## Calculated ionisation energy and band gap of films with (100) faces

The table below lists the ionisation energy and band gap I have calculated so far for 13 films with (100) faces, using PBEsol in GPAW. Before these calculations, the structures had been relaxed with r2SCAN.

| crystal | crystal structure | film | ionisation energy (eV) | band gap (eV) |
|---|---|---|---|---|
| SiO2(100) | rutile | 8.4 Å | 8.458 | 4.680 |
| PbHBrO(100) | Pnma | 3.6 Å | 5.662 | 2.643 |
| SnSiO4(100) | P-42_1m | 4.5 Å | 7.769 | 2.641 |
| Zn2CdS3(100) | Cmc2_1 | 11.9 Å | 6.292 | 2.150 |
| Ga2O3(100) | C2/m | 17.9 Å | 7.161 | 2.092 |
| CdSeO4(100) | Pmn2_1 | 13.1 Å | 7.745 | 2.038 |
| InTlS2(100) | I4/mcm | 7.7 Å | 5.974 | 1.279 |
| Cd3TeSeS(100) | Imm2 | 6.5 Å | 5.405 | 1.270 |
| Mg5Te3Se2(100) | C2/m | 4.6 Å | 5.416 | 1.258 |
| Ga2InAs2P(100) | Imm2 | 8.1 Å | 5.084 | 1.188 |
| GaIn2SbAs2(100) | Imm2 | 8.6 Å | 4.796 | 1.007 |
| ZrHfS4(100) | I-4m2 | 10.1 Å | 6.106 | 0.892 |
| RbAuI3(100) | C2/m | 11.7 Å | 4.843 | 0.672 |

Among these results, RbAuI3(100) has the smallest band gap (0.672 eV) and SiO2(100) the largest band gap (4.680 eV). On the whole, a higher ionisation energy is mostly found in the crystals whose band gap is larger. The trend does not hold for PbHBrO(100) and CdSeO4(100). Although the band gap of PbHBrO(100) is larger (2.643 eV compared with 2.038 eV), its ionisation energy of 5.662 eV is lower than the 7.745 eV of CdSeO4(100). Although PbHBrO(100) (2.643 eV) and SnSiO4(100) (2.641 eV) are nearly equal in band gap, they differ clearly in ionisation energy, with 5.662 eV and 7.769 eV respectively. Among the crystals that contain oxygen, 5 in all, the band gap averages 2.819 eV, against 1.214 eV for the others.